# Results for films that contain titanium: density of states near the Fermi level and work function

The table lists density of states near the Fermi level and work function for 11 films that contain titanium, calculated with WC in GPAW. Structural relaxation was done beforehand, with r2SCAN.

<table>
<tr><th>crystal</th><th>crystal structure</th><th>film</th><th>DOS within 0.2 eV of the Fermi level (states/eV per atom)</th><th>work function (eV)</th></tr>
<tr><td>TiGa3(111)</td><td>Cu3Au type</td><td>6.8 Å</td><td>0.6</td><td>4.5</td></tr>
<tr><td>TiFe(110)</td><td>CsCl type</td><td>8.2 Å</td><td>1.0</td><td>4.6</td></tr>
<tr><td>TiSi(010)</td><td>Cmmm</td><td>8.3 Å</td><td>0.9</td><td>3.6</td></tr>
<tr><td>TiTaC(11-20)</td><td>P3m1</td><td>7.6 Å</td><td>0.8</td><td>3.4</td></tr>
<tr><td>TiNbCu2(110)</td><td>P4mm</td><td>8.8 Å</td><td>0.9</td><td>4.4</td></tr>
<tr><td>TiCu2(001)</td><td>Cmcm</td><td>10.9 Å</td><td>0.7</td><td>4.5</td></tr>
<tr><td>Ti2AlCu(110)</td><td>Pmmm</td><td>4.6 Å</td><td>1.4</td><td>4.6</td></tr>
<tr><td>Ti2Cu(001)</td><td>I4/mmm</td><td>21.2 Å</td><td>1.2</td><td>4.0</td></tr>
<tr><td>TiIrSi2(001)</td><td>P2_1/m</td><td>12.0 Å</td><td>0.6</td><td>4.9</td></tr>
<tr><td>Ti2SiGe(100)</td><td>C2/m</td><td>8.7 Å</td><td>0.7</td><td>3.7</td></tr>
<tr><td>ZrTi2N3(10-10)</td><td>P-3m1</td><td>8.0 Å</td><td>0.5</td><td>4.0</td></tr>
</table>

No crystal here exceeds the density of states near the Fermi level of Ti2AlCu(110), which is 1.4 states/eV per atom, and none falls below that of ZrTi2N3(10-10), which is 0.5 states/eV per atom. The densities of states near the Fermi level do not follow the work functions in any recognisable pattern. A mean density of states near the Fermi level of 1.1 states/eV per atom holds for the 4 crystals that contain copper, compared with 0.7 states/eV per atom for the others.